Elastic constant C11 and Young's modulus across crystals of three elements

The table below lists the elastic constant C11 and Young's modulus of 7 crystals of three elements, all calculated with PET-MAD-S 1.6 in UPET.

```json
[
  {"crystal": "HfPtSi (half-Heusler)", "C11 (GPa)": 246.35, "Young's modulus (GPa)": 180.23},
  {"crystal": "YH2F (P4/mmm)", "C11 (GPa)": 100.29, "Young's modulus (GPa)": 55.47},
  {"crystal": "WPbO4 (I4_1/amd)", "C11 (GPa)": 113.27, "Young's modulus (GPa)": 47.71},
  {"crystal": "TiWN (P31m)", "C11 (GPa)": 390.44, "Young's modulus (GPa)": 284.31},
  {"crystal": "MgHf3N4 (Pm-3m)", "C11 (GPa)": 532.29, "Young's modulus (GPa)": 422.09},
  {"crystal": "Cd3Hg5S8 (P3m1)", "C11 (GPa)": 75.29, "Young's modulus (GPa)": 35.43},
  {"crystal": "ZnPbP2 (P-4m2)", "C11 (GPa)": 115.21, "Young's modulus (GPa)": 82.36}
]
```

On the whole, crystals with a higher Young's modulus also have a higher elastic constant C11. The tendency is not without exceptions. It does not hold for YH2F against WPbO4: Young's modulus 55.47 GPa against 47.71 GPa, but elastic constant C11 100.29 GPa against 113.27 GPa, so the elastic constant C11 of YH2F is lower. Young's modulus runs from 35.43 GPa for Cd3Hg5S8 up to 422.09 GPa for MgHf3N4.